I calculated the bulk modulus, density and mean nearest-neighbour distance of 10 crystals that contain bismuth with PET-OMAD-S, running UPET 0.3.1, and set out the values in the table below.

```json
[
  {"crystal": "Mg12BiAs6P", "structure": "R-3m", "bulk modulus (GPa)": 48, "density (g/cm³)": 3.4, "mean nearest-neighbour distance (Å)": 2.66},
  {"crystal": "Al2In2BiSbAs2", "structure": "Pmm2", "bulk modulus (GPa)": 50, "density (g/cm³)": 5.5, "mean nearest-neighbour distance (Å)": 2.59},
  {"crystal": "Ga2InBiP2", "structure": "P3m1", "bulk modulus (GPa)": 57, "density (g/cm³)": 5.7, "mean nearest-neighbour distance (Å)": 2.43},
  {"crystal": "Ba4BiSb", "structure": "P4/mmm", "bulk modulus (GPa)": 23, "density (g/cm³)": 5.8, "mean nearest-neighbour distance (Å)": 3.56},
  {"crystal": "Ca4Ag2PbBi", "structure": "R-3m", "bulk modulus (GPa)": 40, "density (g/cm³)": 6.2, "mean nearest-neighbour distance (Å)": 3.19},
  {"crystal": "NbBiO4", "structure": "Cmmm", "bulk modulus (GPa)": 154, "density (g/cm³)": 7.2, "mean nearest-neighbour distance (Å)": 2.04},
  {"crystal": "AlInBi2", "structure": "R-3m", "bulk modulus (GPa)": 47, "density (g/cm³)": 8.4, "mean nearest-neighbour distance (Å)": 2.98},
  {"crystal": "SrBi3", "structure": "Cu3Au type", "bulk modulus (GPa)": 47, "density (g/cm³)": 9.6, "mean nearest-neighbour distance (Å)": 3.52},
  {"crystal": "HgBiAs", "structure": "R3m", "bulk modulus (GPa)": 25, "density (g/cm³)": 9.8, "mean nearest-neighbour distance (Å)": 2.88},
  {"crystal": "Pb2Bi", "structure": "P6_3/mmc", "bulk modulus (GPa)": 45, "density (g/cm³)": 11.3, "mean nearest-neighbour distance (Å)": 3.28}
]
```

Of the crystals in the table, NbBiO4 has the highest bulk modulus, 154 GPa, and Ba4BiSb the lowest, 23 GPa. On the whole, crystals with a larger mean nearest-neighbour distance have a lower bulk modulus, although there are exceptions. I note an exception in SrBi3 and HgBiAs. Although SrBi3 has a larger mean nearest-neighbour distance (3.52 Å) than HgBiAs (2.88 Å), its bulk modulus of 47 GPa is higher than the 25 GPa found for HgBiAs.